The table below collects the bulk modulus, Poisson's ratio and transverse speed of sound of 9 crystals of four elements, all of which were calculated at the PET-OMAD-S level with UPET.

```
crystal             bulk modulus (GPa)  Poisson's ratio  transverse speed of sound (km/s)
Li2GaInTe4 (I-4)                  26.9           0.3092                               1.6
AlIn3Sb3P (P3m1)                  47.4           0.2983                               2.1
NaLi4Ag3S4 (P-43m)                51.4           0.3513                               2.1
CdAg2GeSe4 (I-42m)                53.6           0.3766                               1.6
Al2Ga2SbAs3 (Pmm2)                60.6           0.2606                               2.7
ZrZnCu2Se4 (I-4)                  66.9           0.3959                               1.6
AlGa4As3P2 (Cm)                   71.0           0.2652                               3.0
Sc2NiPdSb2 (P-4m2)               104.0           0.2795                               2.8
HfTiMo2C4 (C2/m)                 273.1           0.2362                               4.4
```

In most of these crystals a higher transverse speed of sound is matched by a lower Poisson's ratio, although this holds as a tendency rather than a rule. One departure from the trend concerns NaLi4Ag3S4 and Li2GaInTe4. Although the transverse speed of sound of NaLi4Ag3S4 is higher, at 2.1 km/s compared with 1.6 km/s, its Poisson's ratio is higher, 0.3513 against 0.3092.